Calculated outward shift of the neighbours and defect formation energy for nickel vacancies

Each of the 9 nickel vacancies in this table has its outward shift of the neighbours and defect formation energy given, calculated with r2SCAN in the unnamed code.

| crystal | crystal structure | defect | mean outward shift of neighbours (Å) | defect formation energy (eV) |
|---|---|---|---|---|
| MgNi4S8 | R-3m | Ni vacancy (site 2 of 2), cell of 25 atoms | 0.025 | 2.2 |
| Ni2Si | antifluorite | Ni vacancy, cell of 23 atoms | −0.082 | 1.6 |
| NiSb2 | Pnnm | Ni vacancy, cell of 23 atoms | −0.020 | 1.8 |
| Al2NiRu | P4/mmm | Ni vacancy, cell of 31 atoms | 0.006 | 1.4 |
| NiTe | NiAs type | Ni vacancy, +0.5% biaxial strain in the (0001) plane, cell of 31 atoms | 0.006 | −0.5 |
| CaAl2Ni3 | P6/mmm | Ni vacancy, cell of 35 atoms | 0.038 | 1.6 |
| TiAlNi2 | Heusler | Ni vacancy, cell of 31 atoms | −0.042 | 1.3 |
| NiPtSi2 | Pm | Ni vacancy (site 2 of 3), cell of 23 atoms | −0.040 | 1.7 |
| KNi2Se2 | I4/mmm | Ni vacancy, cell of 24 atoms | 0.032 | 0.1 |

In this table the defect formation energy and the outward shift of the neighbours show no clear relation. The outward shift of the neighbours ranges from −0.082 Å for the Ni vacancy in Ni2Si up to 0.038 Å for the Ni vacancy in CaAl2Ni3. These are neutral defects. Atoms removed or added are exchanged with the pure elements.